# Calculated volume per atom and band gap of crystals of space group Pn-3m

This table holds the volume per atom and band gap of 6 crystals of space group Pn-3m. All values were computed in the unnamed plane-wave code at the PBEsol level.

| crystal | volume per atom (Å³) | band gap (eV) |
|---|---|---|
| Li2S | 23.39 | 2.80 |
| Cu2Se | 22.67 | 1.65 |
| Cu2S | 19.27 | 1.34 |
| Zn3P2 | 17.72 | 0.00 |
| Cu3As2 | 16.82 | 0.00 |
| Pa2SO3 | 15.36 | 0.00 |

On the whole, the band gap rises with the volume per atom: where the volume per atom is larger, the band gap tends to be larger too.